## Crystals of space group P4/nmm: bulk modulus, elastic constant C13 and longitudinal speed of sound

Here we look at 7 crystals of space group P4/nmm. For each one, the table gives the bulk modulus, elastic constant C13 and longitudinal speed of sound, calculated with HSE06 using the unnamed plane-wave code.

<table>
<tr><th>crystal</th><th>bulk modulus (GPa)</th><th>C13 (GPa)</th><th>longitudinal speed of sound (km/s)</th></tr>
<tr><td>ZrTiCu</td><td>116.6</td><td>77.26</td><td>5.31</td></tr>
<tr><td>ScHfSn</td><td>88.7</td><td>45.96</td><td>4.20</td></tr>
<tr><td>ZrNiGe2</td><td>127.0</td><td>107.78</td><td>5.39</td></tr>
<tr><td>ZrTiAg</td><td>113.7</td><td>79.96</td><td>4.99</td></tr>
<tr><td>ZrCoGe2</td><td>141.2</td><td>94.67</td><td>5.88</td></tr>
<tr><td>TaNbN</td><td>279.7</td><td>196.19</td><td>5.98</td></tr>
<tr><td>TaCrN</td><td>332.6</td><td>153.29</td><td>6.96</td></tr>
</table>

- The elastic constant C13 spans a range from 45.96 GPa for ScHfSn up to 196.19 GPa for TaNbN. These are the lowest and highest values in the table.
- The elastic constant C13 and the bulk modulus tend to go together here. In most cases, a crystal whose elastic constant C13 is higher also has a bulk modulus that is higher, although there can be exceptions.
- We can see an exception when we compare ZrNiGe2 with ZrCoGe2. ZrNiGe2 has the higher elastic constant C13 (107.78 GPa against 94.67 GPa), and yet its bulk modulus of 127.0 GPa is lower than the 141.2 GPa of ZrCoGe2.